A table of mean nearest-neighbour distances for crystals of space group R3 that contain oxygen

We calculated the mean nearest-neighbour distances of 11 crystals of space group R3 that contain oxygen with rigid-ion Morse, using LAMMPS 22 Jul 2025, and collected the results in the table below. The mean atomic mass is set by the formula alone, not by the calculations.

| crystal | mean nearest-neighbour distance (Å) | mean atomic mass (u) |
|---|---|---|
| Ca2MgZn3O6 | 2.014 | 33 |
| ZrTiMn2O6 | 2.004 | 34 |
| Mg2TiSnO6 | 1.976 | 31 |
| TiCoNiSnO6 | 1.974 | 38 |
| TiZn2SnO6 | 1.968 | 39 |
| Ti2MnCoO6 | 1.958 | 31 |
| Mg2TiGeO6 | 1.904 | 27 |
| Mg2SiSnO6 | 1.897 | 29 |
| Mg3ZnSi2Sn2O12 | 1.895 | 31 |
| Mg4Ti2SiGeO12 | 1.876 | 24 |
| Mg2TiSiO6 | 1.848 | 22 |

The mean atomic mass mostly goes up with the mean nearest-neighbour distance. The tendency does not hold for Ca2MgZn3O6 and TiZn2SnO6. With 2.014 Å, Ca2MgZn3O6 has a larger mean nearest-neighbour distance than TiZn2SnO6 (1.968 Å), while its mean atomic mass, 33 u, is lower than that of TiZn2SnO6 (39 u).

Compare Mg2TiSnO6 and TiCoNiSnO6. Their mean nearest-neighbour distance is nearly equal, 1.976 Å and 1.974 Å, while their mean atomic mass clearly differs, 31 u and 38 u. Of all entries, Ca2MgZn3O6 has the largest mean nearest-neighbour distance (2.014 Å) and Mg2TiSiO6 the smallest mean nearest-neighbour distance (1.848 Å).